Crystals that contain copper and their Debye temperature and density

Let's start with the table. It has 9 crystals that contain copper, and the Debye temperature and density for each come from calculations with PET-OMat-S in UPET 0.3.1.

```
crystal       structure  elastic Debye temperature (K)  density (g/cm³)
Co3Cu            P4/mmm                          445.1            8.976
Co3Ni2Cu3          Pmm2                          419.1            9.017
Co6CuPd            Pmm2                          419.0            9.365
Fe2Co3Cu3         P-4m2                          417.1            8.717
AlCu3        Cu3Au type                          364.3            7.277
V2Cu2O7            C2/m                          303.7            3.438
FeCu5Sn6            R-3                          240.2            7.880
In2Cu      antifluorite                          204.8            7.534
AlCoCu     half-Heusler                          112.7            5.880
```

Now compare Debye temperature with density: crystals with a higher Debye temperature mostly have a higher density too. If you compare Co3Cu with Co6CuPd, it goes against the trend. Co3Cu has the higher Debye temperature (445.1 K against 419.0 K), and still its density (8.976 g/cm³) is lower than that of Co6CuPd (9.365 g/cm³). The 5 crystals that contain cobalt have a mean density of 8.391 g/cm³, and the rest have one of 6.532 g/cm³.